## Calculated minimum optical phonon frequency and static permittivity of crystals that contain barium

We ran PBEsol calculations in the unnamed code for 8 crystals that contain barium. The table shows the resulting minimum optical phonon frequency and static permittivity.

| crystal | structure | min. optical phonon at Γ (cm⁻¹) | static relative permittivity |
|---|---|---|---|
| Ba2LaNbO6 | C2/m | 64.32 | 49.5 |
| BaSrTe2 | R-3m | 80.00 | 12.2 |
| Ba2YSbO6 | Fm-3m | -62.63 | 26.4 |
| Ba2SrF6 | P-3m1 | 59.52 | 8.4 |
| Ba2SnO4 | I4/mmm | 86.73 | 20.0 |
| Ba5Br8Cl2 | P4/n | 39.75 | 8.6 |
| BaZnF4 | Cmc2_1 | 49.45 | 13.5 |
| BaPb3O4 | I4mm | 57.30 | 17.5 |

Across the table, the minimum optical phonon frequency ranges from -62.63 cm⁻¹ for Ba2YSbO6 to 86.73 cm⁻¹ for Ba2SnO4. We see no clear link between the minimum optical phonon frequency and the static permittivity here. The table lists phonon frequencies. A negative entry is an imaginary frequency. It shows that the structure is not stable in this form.